For each of 12 crystals of space group C2/m, the table gives the Fermi velocity and lattice parameter c, computed with PBEsol using the SIESTA code.

```
crystal  mean Fermi velocity (×10⁵ m/s)  c (Å)
NiCu                                2.4   4.31
Ni2PdPt                             2.6   4.61
GaPb                               11.1   5.46
AlGa                               12.9   4.83
CoNi3                               2.7   4.25
AlPb                               11.1   5.51
MgPb                                9.7   5.51
CuRu                                3.4   4.49
Ta2Br                               4.1   6.60
Co2PdPt                             3.2   4.59
Fe3Ni                               2.5   4.38
Ta2Cl                               4.4   6.43
```

Where the Fermi velocity is higher, the lattice parameter c is usually larger as well. The trend is not without exceptions. The Fermi velocity of AlGa is higher than that of Ta2Br, 12.9 ×10⁵ m/s compared with 4.1 ×10⁵ m/s, but the lattice parameter c of AlGa is smaller: 4.83 Å against 6.60 Å. AlGa has the highest Fermi velocity in the table, 12.9 ×10⁵ m/s, and NiCu the lowest Fermi velocity, 2.4 ×10⁵ m/s.